This table holds ionisation energy, electron affinity and band gap for 8 films that contain silicon. The values come from RPBE calculations run in VASP. Structural relaxation was done beforehand, with PBE.

```
crystal       crystal structure             film  ionisation energy (eV)  electron affinity (eV)  band gap (eV)
SiGe(110)           zinc blende  9.9 Å, H-capped                     4.5                   3.327          1.191
SiGe5(11-20)               P3m1  6.1 Å, H-capped                     4.6                   3.262          1.351
HfSiO4(110)               F-43m           11.7 Å                     5.4                   4.699          0.711
Si3Ge(010)               P2_1/m  3.9 Å, H-capped                     5.5                   2.629          2.900
Si3N4(0001)              P6_3/m            4.4 Å                     5.7                   4.473          1.251
BeSiN2(110)               I-42d            5.8 Å                     6.1                   3.122          2.993
TiSiO4(110)              I4_1md            8.8 Å                     7.6                   5.308          2.318
SiO2(110)                rutile           12.0 Å                     7.9                   4.028          3.825
```

In most pairs, the crystal with the higher ionisation energy also has the larger band gap. The tendency does not hold for HfSiO4(110) and SiGe(110). The ionisation energy of HfSiO4(110) is higher, at 5.4 eV against 4.5 eV, but its band gap is smaller: 0.711 eV against 1.191 eV. Compare HfSiO4(110) and Si3Ge(010). Their ionisation energies are nearly equal (5.4 eV against 5.5 eV), yet the band gap of HfSiO4(110) is 0.711 eV and that of Si3Ge(010) is 2.900 eV. For the band gap, the two ends of the table are HfSiO4(110) at 0.711 eV and SiO2(110) at 3.825 eV.